**Computed distance to the site's neighbours, change in volume per atom and density of states near the Fermi level, phosphorus-doped crystals**

The unnamed code was used with r2SCAN to calculate the distance to the site's neighbours, change in volume per atom and density of states near the Fermi level of the 10 phosphorus-doped crystals tabulated below.

```
crystal    crystal structure                     defect  mean distance to neighbours (Å)  change in volume (%)  DOS within 0.4 eV of the Fermi level (states/eV per atom)
Si3Sn2                  R-3m  P-doped, cell of 30 atoms                            2.486                 −2.15                                                       0.15
ThGeTe                I4/mmm  P-doped, cell of 30 atoms                            3.443                 −1.47                                                       0.25
Si4Ge3C                P-43m  P-doped, cell of 64 atoms                            2.327                 −0.41                                                       0.08
NbC                rock salt  P-doped, cell of 54 atoms                            2.424                  1.68                                                       0.37
La2C3                  I-43d  P-doped, cell of 40 atoms                            1.786                  2.53                                                       0.49
Ti3C2F                 P-4m2  P-doped, cell of 24 atoms                            2.391                  2.57                                                       0.62
HfTa3C4                Pm-3m  P-doped, cell of 32 atoms                            2.422                  2.86                                                       0.30
Ba2IrO4               I4/mmm  P-doped, cell of 35 atoms                            2.228                  3.39                                                       0.51
Ta5NbN3                   Cm  P-doped, cell of 27 atoms                            2.319                  3.72                                                       0.39
Mg6ZnCrO8             P4/mmm  P-doped, cell of 32 atoms                            2.284                  6.11                                                       0.03
```

- The values of distance to the site's neighbours span from 1.786 Å (P-doped La2C3) up to 3.443 Å (P-doped ThGeTe).
- Sorting the table by distance to the site's neighbours shows that the change in volume per atom is mostly smaller where the distance to the site's neighbours is larger, though not in every case.
- P-doped Ta5NbN3 and P-doped La2C3 go against this tendency. The distance to the site's neighbours of P-doped Ta5NbN3 is larger (2.319 Å compared with 1.786 Å), but its change in volume per atom, at 3.72 %, is larger than the 2.53 % of P-doped La2C3.
- The same holds for P-doped HfTa3C4 compared with P-doped Si4Ge3C: although the distance to the site's neighbours of P-doped HfTa3C4 (2.422 Å) is larger than that of P-doped Si4Ge3C (2.327 Å), the change in volume per atom of P-doped HfTa3C4 is larger, at 2.86 % against −0.41 %.